Table of densities for crystals of space group I4/mmm

Below are 14 crystals of space group I4/mmm with their densities. The values come from calculations with PBE, run in the unnamed plane-wave code. The mean atomic mass is not a calculated result. It follows from the formula.

| crystal | density (g/cm³) | mean atomic mass (u) |
|---|---|---|
| ZnH5 | 1.29 | 12 |
| CaC3 | 2.87 | 19 |
| Be3Se | 3.48 | 27 |
| BaSr2O2 | 4.05 | 69 |
| CuSi3 | 4.41 | 37 |
| CsC2 | 4.54 | 52 |
| Ti | 4.57 | 48 |
| GaP | 4.88 | 50 |
| Be3Cd2Te | 5.07 | 63 |
| HgS2 | 6.19 | 88 |
| Ni | 8.85 | 59 |
| Cd2HgO3 | 9.34 | 79 |
| Ta3AlN4 | 12.50 | 78 |
| Ti2W3 | 13.15 | 129 |

Crystals with a higher density mostly have a higher mean atomic mass. GaP is an exception. Its density is higher than that of BaSr2O2 (4.88 g/cm³ against 4.05 g/cm³). But its mean atomic mass is lower: 50 u against 69 u. BaSr2O2 is less dense than GaP because its atoms take up more room. The volumes per atom are 28.23 Å³ and 17.15 Å³. This outweighs the heavier atoms of BaSr2O2. The trend likewise fails for Ta3AlN4 and HgS2. With 12.50 g/cm³, Ta3AlN4 has a higher density than HgS2 at 6.19 g/cm³. But Ta3AlN4 has a lower mean atomic mass: 78 u against 88 u. The atoms of HgS2 are heavier than those of Ta3AlN4. They also take more room, with 23.66 Å³ per atom against 10.39 Å³. That makes HgS2 the less dense of the two. The largest value of the density is 13.15 g/cm³, for Ti2W3. The smallest is 1.29 g/cm³, for ZnH5.

With PBE, volumes usually come out slightly too large. Densities come out slightly too low.